This table collects calculated minimum direct gap and electronic permittivity for 10 crystals that contain copper, obtained with PBEsol as implemented in Quantum ESPRESSO.

```
crystal     structure  minimum direct gap (eV)  electronic relative permittivity
NbCu3Te4        P-43m                      1.3                            11.005
LaCuSeO        P4/nmm                      1.4                             8.410
ScCuS2           P3m1                      1.5                            11.088
TaCu3Te4        P-43m                      1.5                            10.407
LaCuSO         P4/nmm                      1.6                             7.691
CuBS2           I-42d                      1.6                             8.674
LiTaCu2Se4      P-42m                      1.9                             5.844
CuScO2       P6_3/mmc                      2.3                             6.128
YCuO2        P6_3/mmc                      2.7                             5.080
AlCuCl4         P-42c                      2.7                             3.204
```

- Among these crystals, the highest electronic permittivity belongs to ScCuS2, at 11.088, and the lowest to AlCuCl4, at 3.204.
- Across the table, electronic permittivity and minimum direct gap tend to move in opposite directions: where the electronic permittivity is higher, the minimum direct gap is mostly smaller.
- Compared with LaCuSeO, ScCuS2 has the higher electronic permittivity (11.088 against 8.410), but its minimum direct gap, 1.5 eV, is larger than the 1.4 eV of LaCuSeO.